## Calculated values of surface energy relative to the bulk and H2, band gap and ionisation energy for films that contain silicon

We calculate the surface energy relative to the bulk and H2, band gap and ionisation energy of 17 films that contain silicon with PBEsol in GPAW, and the table below gives the results.

| crystal | crystal structure | film | surface energy against bulk and H2 (J/m²) | band gap (eV) | ionisation energy (eV) |
|---|---|---|---|---|---|
| Si3Ge2C(100) | I-4m2 | 7.3 Å, H-capped | -0.205 | 0.35 | 4.058 |
| SiSn(10-10) | P-3m1 | 14.7 Å, H-capped | 0.287 | 0.55 | 4.392 |
| Si3Sn(010) | Fmm2 | 9.6 Å, H-capped | 0.310 | 0.69 | 4.512 |
| Si2Sn(101) | I4_1/amd | 8.0 Å, H-capped | 0.218 | 0.70 | 4.439 |
| Si5C(100) | I-4m2 | 3.6 Å, H-capped | -0.136 | 0.83 | 4.307 |
| Si3GeSn2(100) | I-4m2 | 6.2 Å, H-capped | 0.272 | 0.98 | 4.600 |
| Si4GeSn(010) | Imm2 | 6.0 Å, H-capped | 0.224 | 1.01 | 4.557 |
| Si2GeSn(11-20) | R3m | 8.1 Å, H-capped | 0.158 | 1.03 | 4.556 |
| SiGe3Sn2(100) | Imm2 | 4.2 Å, H-capped | 0.339 | 1.10 | 4.782 |
| SiSn3(11-20) | P3m1 | 8.8 Å, H-capped | 0.326 | 1.13 | 4.670 |
| Si3Ge(100) | C2/m | 6.3 Å, H-capped | 0.226 | 1.27 | 4.805 |
| SiGe4Sn(010) | Imm2 | 4.1 Å, H-capped | 0.329 | 1.34 | 4.710 |
| SiGe3(11-20) | R3m | 6.0 Å, H-capped | 0.309 | 1.37 | 4.627 |
| Si2Ge3Sn(010) | Cm | 4.0 Å, H-capped | 0.288 | 1.90 | 4.924 |
| SiC(110) | zinc blende | 7.7 Å, H-capped | -0.045 | 1.93 | 5.105 |
| SiGe2(100) | Imma | 4.0 Å, H-capped | 0.284 | 2.04 | 4.936 |
| SiGe(11-20) | R-3m | 3.9 Å, H-capped | 0.245 | 2.05 | 4.973 |

Sorting the rows by band gap shows that the ionisation energy mostly grows along with it, so a larger band gap tends to mean a higher ionisation energy. SiGe3(11-20) and SiGe3Sn2(100) go against this tendency: SiGe3(11-20) has the larger band gap (1.37 eV against 1.10 eV), yet its ionisation energy is lower, 4.627 eV against 4.782 eV. The ionisation energy ranges from 4.058 eV for Si3Ge2C(100) to 5.105 eV for SiC(110).